Calculated volume per atom and formation energy of crystals of space group P4/mcc

Calculated volume per atom and formation energy for 12 crystals of space group P4/mcc are given in the table. The calculations used PBEsol as implemented in VASP 6.6.1. The mean atomic mass follows from the formula alone and was not calculated.

| crystal | volume per atom (Å³) | mean atomic mass (u) | formation energy (eV/atom) |
|---|---|---|---|
| SbTe4 | 31.1 | 126 | 0.0452 |
| Nb4NiSn | 17.3 | 92 | −0.0485 |
| Mn4BC | 8.4 | 40 | −0.2276 |
| TaTe4 | 28.7 | 138 | −0.2633 |
| NbTe4 | 28.6 | 121 | −0.3426 |
| Hf4AlGa | 19.4 | 135 | −0.3454 |
| TaSe4 | 22.0 | 99 | −0.5428 |
| TaO4 | 10.5 | 49 | −1.2304 |
| Sr2RuSnO6 | 12.6 | 49 | −2.0827 |
| ZrTiPb2O6 | 13.0 | 65 | −2.4657 |
| Sr2MgWO6 | 12.5 | 48 | −2.7701 |
| Sr2HfTiO6 | 12.6 | 50 | −3.3778 |

Mn4BC shows the smallest volume per atom (8.4 Å³), and SbTe4 the largest (31.1 Å³). On the whole, the volume per atom follows the mean atomic mass: where the mean atomic mass is higher, the volume per atom is usually larger too. One departure from the trend: Hf4AlGa has a higher mean atomic mass than NbTe4 (135 u versus 121 u), while its volume per atom is smaller (19.4 Å³ versus 28.6 Å³). Averaged over the 3 crystals that contain tellurium, the volume per atom is 29.5 Å³. For the rest of the table the mean is 14.3 Å³.